Values of density of states near the Fermi level, formation energy and mean nearest-neighbour distance for crystals that contain niobium

For 8 crystals that contain niobium, the density of states near the Fermi level, formation energy and mean nearest-neighbour distance were computed with LDA using GPAW 26.7.0, and the results are given in the table.

| crystal | structure | DOS within 0.2 eV of the Fermi level (states/eV per atom) | formation energy (eV/atom) | mean nearest-neighbour distance (Å) |
|---|---|---|---|---|
| Ti3NbSi4 | Pmmm | 0.6 | -0.56 | 2.571 |
| NbIr3 | Cu3Au type | 0.4 | -0.63 | 2.724 |
| Nb2GaC | P6_3/mmc | 0.4 | -0.63 | 2.309 |
| TaNbC2 | R-3m | 0.3 | -0.68 | 2.202 |
| Nb2PC | P6_3/mmc | 0.3 | -0.92 | 2.281 |
| TaNbMoP3 | P-6 | 0.4 | -0.98 | 2.467 |
| NbSeS | P6_3mc | 0.9 | -1.07 | 2.482 |
| NbO2 | I4_1/amd | 0.2 | -2.95 | 1.980 |

As a rule, though with some exceptions, the density of states near the Fermi level is higher for crystals whose mean nearest-neighbour distance is larger. Against this tendency, the density of states near the Fermi level of NbIr3 is lower than that of NbSeS, 0.4 states/eV per atom as opposed to 0.9 states/eV per atom, even though NbIr3 has the larger mean nearest-neighbour distance of the two (2.724 Å as opposed to 2.482 Å).